Calculated minimum direct gap, volume per atom and density for crystals that contain potassium

The rows hold 13 crystals that contain potassium. Their minimum direct gap, volume per atom and density are calculated values, obtained with SCAN in VASP.

| crystal | structure | minimum direct gap (eV) | volume per atom (Å³) | density (g/cm³) |
|---|---|---|---|---|
| K2PtC2 | P-3m1 | 1.0 | 23.6 | 4.190 |
| KNaNb2O6 | Pmm2 | 2.5 | 13.0 | 4.409 |
| KAlF4 | I-4m2 | 7.5 | 14.9 | 2.638 |
| K2Be2SbAs | P-6m2 | 1.0 | 25.1 | 3.225 |
| KNbO3 | Amm2 | 3.1 | 13.2 | 4.530 |
| KLaTi2O6 | Amm2 | 2.6 | 11.9 | 5.153 |
| KLaHf2O6 | Amm2 | 4.3 | 13.6 | 7.697 |
| KCdI2Br | P4/mmm | 0.9 | 38.4 | 4.196 |
| K2PdO2 | Immm | 2.0 | 17.0 | 4.231 |
| KScF4 | I-4m2 | 6.4 | 15.9 | 2.785 |
| KLaZr2O6 | Amm2 | 4.0 | 14.2 | 5.355 |
| KScZr2O6 | Amm2 | 4.2 | 14.0 | 4.288 |
| K2PdBr4 | P4/mmm | 1.5 | 33.4 | 3.580 |

KCdI2Br has the largest volume per atom in the table, 38.4 Å³. KLaTi2O6 has the smallest volume per atom, 11.9 Å³. Where the volume per atom is larger, the density is mostly lower. KCdI2Br breaks the tendency. With 38.4 Å³, its volume per atom is larger than the 14.9 Å³ of KAlF4. Its density of 4.196 g/cm³ is higher than the 2.638 g/cm³ of KAlF4. Why is KCdI2Br the denser one? Its atoms are heavier on average, 97.04 u against 23.68 u for KAlF4. That outweighs the larger volume per atom of KCdI2Br, since density is mass over volume. KLaZr2O6 and KNaNb2O6 likewise go against the tendency. With 14.2 Å³, KLaZr2O6 has the larger volume per atom of the two. KNaNb2O6 has 13.0 Å³. Yet the density of KLaZr2O6, 5.355 g/cm³, is higher than that of KNaNb2O6, 4.409 g/cm³. KLaZr2O6 is denser than KNaNb2O6, although its volume per atom is larger. The reason is atomic mass: 45.64 u on average, against 34.39 u. Density is mean atomic mass over volume per atom, so this explains it fully.